### Films with (010) faces that contain selenium: mean nearest-neighbour distance and ionisation energy

Listed in this table are 12 films with (010) faces that contain selenium, together with their mean nearest-neighbour distance and ionisation energy. All values were calculated with PBEsol using GPAW 26.7.0.

```
crystal           crystal structure    film  mean nearest-neighbour distance (Å)  ionisation energy (eV)
Zn3SeS2(010)                   Imm2  11.6 Å                                 2.30                   5.768
GaAgSeS(010)                     Cc   4.1 Å                                 2.35                   6.118
LiAsSe2(010)                     Cc   5.4 Å                                 2.44                   5.325
Li2Ga2Se3S(010)                  Cm   5.9 Å                                 2.35                   5.803
AlAgSeS(010)                     Cc   8.2 Å                                 2.35                   5.769
Ge4SnTe3Se2(010)                 Cm   4.1 Å                                 2.68                   4.599
Sn3Te2Se(010)                  C2/m  13.1 Å                                 2.89                   4.423
ZnCdSe2(010)                 Pmc2_1  21.6 Å                                 2.48                   5.575
AlGaSe3(010)                     Cm   5.7 Å                                 2.38                   5.365
Ge2SnSe3(010)                    Cm   8.0 Å                                 2.61                   4.788
GeSnTeSe(010)                   R3m   6.3 Å                                 2.64                   4.540
Pb3TeSe2(010)                  C2/c  13.2 Å                                 2.91                   4.675
```

A tendency is apparent: the mean nearest-neighbour distance is mostly smaller in those crystals where the ionisation energy is higher. Compare GaAgSeS(010) and Zn3SeS2(010): the ionisation energy is higher for GaAgSeS(010) (6.118 eV against 5.768 eV), whereas the mean nearest-neighbour distance of GaAgSeS(010) is larger (2.35 Å against 2.30 Å). This does not follow the tendency. At the upper end of the range in ionisation energy stands GaAgSeS(010), with 6.118 eV. At the lower end stands Sn3Te2Se(010), with 4.423 eV. Taking separately the 4 crystals that contain tellurium, one obtains a mean ionisation energy of 4.559 eV. The remaining crystals give 5.564 eV.